For 9 crystals that contain oxygen, the mean nearest-neighbour distance, density and Debye temperature below were computed with SevenNet-l3i5 using SevenNet 0.13.0.

| crystal | mean nearest-neighbour distance (Å) | density (g/cm³) | elastic Debye temperature (K) |
|---|---|---|---|
| HfTiO2 (P-6) | 2.11 | 9.53 | 479 |
| TiWO4 (Pc) | 1.97 | 7.55 | 438 |
| HfTiTaNbO8 (Cmm2) | 2.03 | 7.20 | 470 |
| La2ScInO6 (C2/m) | 2.17 | 6.29 | 427 |
| Tl3As5O9 (P31m) | 1.92 | 4.89 | 84 |
| ScAlGaInO6 (Cm) | 1.88 | 4.81 | 523 |
| SrCaZr2O6 (Pmm2) | 2.15 | 4.54 | 438 |
| ScAlGa2O6 (Cm) | 1.86 | 4.52 | 583 |
| ScAl2GaO6 (Cm) | 1.89 | 4.28 | 487 |

Where the mean nearest-neighbour distance is larger, the Debye temperature tends to be lower. Compare HfTiO2 and Tl3As5O9: the mean nearest-neighbour distance is 2.11 Å against 1.92 Å, so larger for HfTiO2, but the Debye temperature of HfTiO2, 479 K, is higher than the 84 K of Tl3As5O9. Mean Debye temperature: 531 K for the 3 crystals that contain gallium, 389 K for the rest.